**Computed elastic constant C12, elastic constant C44 and formation energy for crystals of space group P-6m2**

The table lists 13 crystals of space group P-6m2. For each crystal it gives the elastic constant C12, elastic constant C44 and formation energy. All values were calculated with SevenNet-0 in SevenNet.

| crystal | C12 (GPa) | C44 (GPa) | formation energy (eV/atom) |
|---|---|---|---|
| ZnCd2O3 | 110.2 | 38.99 | -1.08 |
| TaW2C3 | 252.9 | 112.55 | -0.12 |
| MnZnAl9W | 101.0 | 6.78 | -0.13 |
| Zr4AlInC2 | 84.7 | 44.48 | -0.71 |
| Zn5Co3Ru2 | 147.9 | 9.55 | 0.05 |
| NbRh6Mo | 204.5 | 49.91 | -0.40 |
| Mn4AlGaC2 | 196.5 | 52.88 | -0.18 |
| MgIn2SnO6 | 150.7 | 54.91 | -1.70 |
| NbIr6Mo | 264.7 | 71.41 | -0.44 |
| Mn3Al3Rh2 | 133.7 | 30.05 | -0.41 |
| TiW2CN2 | 301.7 | 57.70 | -0.54 |
| Mn3Al3Ir2 | 144.4 | 31.70 | -0.42 |
| Mn3Al3Co2 | 99.8 | 35.86 | -0.24 |

TiW2CN2 has the highest elastic constant C12 in the table, at 301.7 GPa. Zr4AlInC2 has the lowest, at 84.7 GPa. Crystals with a higher elastic constant C44 mostly have a higher elastic constant C12 as well. This is a tendency, not a strict rule. An exception: Zr4AlInC2 has an elastic constant C44 of 44.48 GPa, above the 9.55 GPa of Zn5Co3Ru2. Its elastic constant C12, 84.7 GPa, is lower than the 147.9 GPa of Zn5Co3Ru2. In the series Mn3Al3Co2 99.8 GPa, Mn3Al3Rh2 133.7 GPa, Mn3Al3Ir2 144.4 GPa, one element moves down its group. The elastic constant C12 increases every time. Split the table by whether the crystals contain aluminium. The 6 that do have a mean elastic constant C12 of 126.7 GPa. The rest have 204.7 GPa.